# Selected crystals that contain zinc and their calculated band gaps

The following table presents the band gaps of 13 crystals that contain zinc, as calculated with PBEsol+U using VASP. The atomic positions and cell shapes were taken from earlier relaxations carried out with PBE. Unlike the other quantities, the mean atomic mass is determined by the formula alone and was not calculated.

```
crystal               mean atomic mass (u)  band gap (eV)
ZnAlGaO4 (R3m)                       32.30           2.27
ZnSn2O5 (Cmcm)                       47.85           1.13
ScZnGaO4 (R3m)                       34.87           2.61
MgZnO2 (P4/mmm)                      30.42           2.23
Zn3WPb3Sb2O14 (P321)                 63.87           2.38
InGaZnO4 (R3m)                       44.85           1.50
MgZn3S4 (R-3m)                       43.59           0.45
Zn5CoO6 (Cm)                         40.15           0.68
ZnHgTeSe (P3m1)                     118.14           0.00
Ca2Zn3Te3Se2 (R3m)                   81.70           0.62
ZnHgSeS (P3m1)                       94.25           0.18
Mg2Zn3Te3Se2 (R3m)                   78.55           0.73
MgZn3Se4 (R-3m)                      67.04           0.00
```

Among the crystals in the table, 7 contain oxygen. Their mean band gap is 1.83 eV, compared with 0.33 eV for the remainder. A higher mean atomic mass is, for the most part, accompanied by a smaller band gap. A counterexample is provided by Zn3WPb3Sb2O14 and Zn5CoO6. With a mean atomic mass of 63.87 u, Zn3WPb3Sb2O14 exceeds the 40.15 u of Zn5CoO6 in this respect, yet its band gap is larger: 2.38 eV, as opposed to 0.68 eV for Zn5CoO6.